### Volume per atom and density of crystals of three elements

This table gathers calculated values of the volume per atom and density for 18 crystals of three elements. All of them come from PBE calculations run in VASP 6.6.1.

```
crystal                    volume per atom (Å³)  density (g/cm³)
MgCd3Se4 (I-42m)                           29.1             4.83
Ga2SnSe (P3m1)                             28.8             4.86
Cd4Te3O (P4mm)                             27.7             6.35
ZrHfSe3 (R-3m)                             26.1             6.45
HfMoTe5 (P6/mmm)                           25.7             8.42
MgAl2Cl2 (P-3m1)                           25.3             1.96
Tm3BF (Pmm2)                               24.6             7.26
Ga2PdS2 (R-3m)                             21.9             4.69
Sc3BP2 (P6/mmm)                            21.8             2.63
Sc2As3Se3 (Pmmm)                           21.0             5.46
WMoGe4 (P4/mmm)                            15.4            10.22
ZnBe3Se (Pm-3m)                            15.2             3.76
LiCrF3 (cubic perovskite)                  13.7             2.82
CaSc2N2 (P4/mbm)                           13.6             3.85
Y3AlN4 (Pmmm)                              13.4             5.41
ScIn2N3 (P4/mmm)                           12.3             7.11
TaAl2N3 (Cmc2_1)                           12.0             6.38
PtH6C2 (Fm-3m)                              5.5             7.51
```

The density gives little indication of the volume per atom here, since the two do not follow each other in any clear way. The density of a crystal is its mean atomic mass divided by its volume per atom. With the mass in u and the volume in Å³, multiplying the quotient by 1.6605 gives the density in g/cm³. Although the density of ZrHfSe3 (6.45 g/cm³) is close to that of TaAl2N3 (6.38 g/cm³), their volume per atom differs clearly, at 26.1 Å³ against 12.0 Å³. The 4 crystals that contain nitrogen have a mean volume per atom of 12.8 Å³, while the remaining crystals average 21.6 Å³. Of the crystals in the table, MgCd3Se4 has the largest volume per atom, at 29.1 Å³, and PtH6C2 the smallest volume per atom, at 5.5 Å³.